Table of minimum direct gap and surface energy, films with (010) faces

The table lists minimum direct gap and surface energy for 11 films with (010) faces, calculated with r2SCAN in the unnamed code.

```json
[
  {"crystal": "In2O3(010)", "crystal structure": "Pbcn", "film": "11.0 Å", "minimum direct gap (eV)": 0.7, "surface energy (J/m²)": 1.6},
  {"crystal": "MgZnO2(010)", "crystal structure": "Pmc2_1", "film": "11.2 Å", "minimum direct gap (eV)": 2.2, "surface energy (J/m²)": 1.4},
  {"crystal": "SnSiO4(010)", "crystal structure": "Cmmm", "film": "13.0 Å", "minimum direct gap (eV)": 2.3, "surface energy (J/m²)": 1.4},
  {"crystal": "RuAs2(010)", "crystal structure": "Pnnm", "film": "6.2 Å", "minimum direct gap (eV)": 0.3, "surface energy (J/m²)": 1.4},
  {"crystal": "ZrGeO4(010)", "crystal structure": "Cmmm", "film": "13.5 Å", "minimum direct gap (eV)": 1.8, "surface energy (J/m²)": 1.2},
  {"crystal": "HgP4(010)", "crystal structure": "P2_1/c", "film": "15.6 Å", "minimum direct gap (eV)": 0.7, "surface energy (J/m²)": 0.7},
  {"crystal": "BaSe2(010)", "crystal structure": "C2/c", "film": "7.2 Å", "minimum direct gap (eV)": 1.0, "surface energy (J/m²)": 0.6},
  {"crystal": "CdPbAsP(010)", "crystal structure": "Cc", "film": "8.6 Å", "minimum direct gap (eV)": 0.7, "surface energy (J/m²)": 0.5},
  {"crystal": "BaH2(010)", "crystal structure": "Pnma", "film": "10.3 Å", "minimum direct gap (eV)": 3.4, "surface energy (J/m²)": 0.5},
  {"crystal": "Ba3P4(010)", "crystal structure": "Fdd2", "film": "4.6 Å", "minimum direct gap (eV)": 1.3, "surface energy (J/m²)": 0.5},
  {"crystal": "Ag2S3(010)", "crystal structure": "Fdd2", "film": "12.3 Å", "minimum direct gap (eV)": 1.8, "surface energy (J/m²)": 0.2}
]
```

No clear link between minimum direct gap and surface energy appears in these data. Of all entries, BaH2(010) shows the largest minimum direct gap (3.4 eV) and RuAs2(010) the smallest (0.3 eV).